For 12 crystals that contain calcium, we worked out the minimum direct gaps. The method was HSE06@PBE, and the program was GPAW. The table shows the values. The structures used here come from an earlier relaxation with r2SCAN. We did not calculate the mean atomic mass. It comes directly from the formula of each crystal.

```
crystal,structure,minimum direct gap (eV),mean atomic mass (u)
CaGe6N8,Imm2,4.54,39.19
CaI2,rutile,4.59,97.96
CaZnO2,I4_1/amd,4.53,34.36
CaBe2As2,P-3m1,2.26,41.59
SrCaTe2,P4/mmm,2.50,95.72
Ca3PbSe4,Pmmm,2.50,80.41
NaCaBr3,cubic perovskite,4.47,60.56
SrCaOsH6,F-43m,3.84,36.00
SrCaHfPbO6,F-43m,4.34,60.94
CaZrAl2O6,P4/mmm,4.43,28.13
SrCaHfSnO6,Pmmm,5.43,52.09
Ca8MgCdSe10,P3m1,1.99,62.35
```

There is no clear trend between minimum direct gap and mean atomic mass in this set of crystals. The minimum direct gap is largest for SrCaHfSnO6, at 5.43 eV. It is smallest for Ca8MgCdSe10, at 1.99 eV.